We ran HISS+SOC calculations in the unnamed code for 9 point defects in crystals that contain oxygen. The table gives the resulting maximum gap near the Fermi level and change in volume per atom for each of them.

| crystal | crystal structure | defect | max. gap near the Fermi level (eV) | change in volume (%) |
|---|---|---|---|---|
| ZnAl2O4 | spinel | 25% Se | 4.1 | 3.8 |
| BaMg2P2O8 | R-3 | 25% As | 7.9 | 2.1 |
| Bi2TeO2 | I4/mmm | 25% Sb | 0.4 | 1.6 |
| Bi2SeO2 | I4/mmm | 12.5% Te | 0.8 | 1.3 |
| La2Zn2SbAsO2 | P4mm | Cd-doped, cell of 32 atoms | 1.0 | 1.1 |
| LaAsO4 | I4_1/a | P-doped, cell of 60 atoms | 7.5 | -0.7 |
| Ta2O5 | Pmmn | 6.25% V | 4.0 | -0.8 |
| BaTiO3 | P4mm | Sr-doped, cell of 40 atoms | 4.1 | -1.1 |
| MgBi2O6 | P4_2/mnm | 12.5% As | 2.4 | -3.3 |

ZnAl2O4 with 25% Se has the largest change in volume per atom of all entries (3.8 %), while MgBi2O6 with 12.5% As has the smallest (-3.3 %). The change in volume per atom does not follow the maximum gap near the Fermi level in any clear way in this set.